### Calculated surface energy and ionisation energy of films with (10-10) faces

In the table, calculated values of the surface energy and ionisation energy are given for 17 films with (10-10) faces. The calculations were performed with SIESTA at the PBE level.

```
crystal            crystal structure    film  surface energy (J/m²)  ionisation energy (eV)
AlSb(10-10)                 wurtzite   3.8 Å                    0.5                    5.07
MgZnO2(10-10)                   R-3m   5.3 Å                    1.8                    4.59
ZnO(10-10)                  wurtzite   8.5 Å                    1.1                    5.71
AlP(10-10)                  wurtzite  10.1 Å                    0.8                    5.52
HgTe(10-10)                   P3_121   6.8 Å                    0.3                    4.71
MgTe(10-10)                 wurtzite   7.9 Å                    0.3                    5.83
Pb3Te2S(10-10)                 P-3m1  11.7 Å                    0.4                    4.40
BeO(10-10)                  wurtzite  11.7 Å                    1.9                    7.47
Al5GaN6(10-10)                  P31m   9.4 Å                    2.4                    5.80
Ga5InAs3P3(10-10)               P31m  12.0 Å                    0.5                    5.05
AlAuO2(10-10)               P6_3/mmc  10.2 Å                    1.0                    4.98
CaLiAs(10-10)                  P-62m  18.6 Å                    1.0                    2.41
Sc2AlN3(10-10)                 P-3m1   8.1 Å                    3.1                    3.64
CdS(10-10)                  wurtzite   3.6 Å                    0.3                    5.68
AlN(10-10)                  wurtzite   5.4 Å                    2.2                    5.66
GaSb(10-10)                 wurtzite   7.6 Å                    0.4                    4.47
YF3(10-10)                     P-3m1   6.8 Å                    0.3                    8.68
```

No systematic dependence of the ionisation energy on the surface energy can be discerned from these data. The mean surface energy is 2.6 J/m² for the 3 crystals that contain nitrogen and 0.8 J/m² for those that do not.